## Computed band gap and volume per atom for a set of crystals that contain strontium

This table gives band gap and volume per atom for 10 crystals that contain strontium. The values are not measured. They were calculated with PBEsol, using VASP 6.6.1. The column with the mean atomic mass was not calculated. It is obtained from the formula of each crystal.

<table>
<tr><th>crystal</th><th>structure</th><th>band gap (eV)</th><th>volume per atom (Å³)</th><th>mean atomic mass (u)</th></tr>
<tr><td>Sr2NiWO6</td><td>I4/m</td><td>0.75</td><td>12.0</td><td>51.4</td></tr>
<tr><td>Sr3ZrSn2O9</td><td>Cmmm</td><td>2.60</td><td>13.7</td><td>49.0</td></tr>
<tr><td>Sr2TeO5</td><td>C2/c</td><td>2.51</td><td>14.2</td><td>47.9</td></tr>
<tr><td>SrBiO3</td><td>C2/m</td><td>0.28</td><td>15.5</td><td>68.9</td></tr>
<tr><td>SrAu2Ge2</td><td>I4/mmm</td><td>0.00</td><td>21.0</td><td>125.4</td></tr>
<tr><td>Sr2MgWS6</td><td>I4/m</td><td>0.00</td><td>21.4</td><td>57.6</td></tr>
<tr><td>Sr4Al3InSn4</td><td>P3m1</td><td>0.00</td><td>28.4</td><td>85.1</td></tr>
<tr><td>Sr2PCl</td><td>R-3m</td><td>1.32</td><td>29.0</td><td>60.4</td></tr>
<tr><td>SrHfBi2Sb2</td><td>Aem2</td><td>0.00</td><td>29.2</td><td>154.6</td></tr>
<tr><td>Sr3SbP</td><td>Pmm2</td><td>0.22</td><td>39.9</td><td>83.1</td></tr>
</table>

The table shows a tendency for the band gap to decrease as the mean atomic mass increases. Some crystals do not fit this tendency. Sr3SbP and Sr2MgWS6 do not follow this tendency. Sr3SbP has the higher mean atomic mass (83.1 u against 57.6 u), but its band gap is larger (0.22 eV against 0.00 eV). Split the table in two groups. The 4 crystals that contain oxygen have a mean band gap of 1.53 eV, and all others have a mean of 0.26 eV.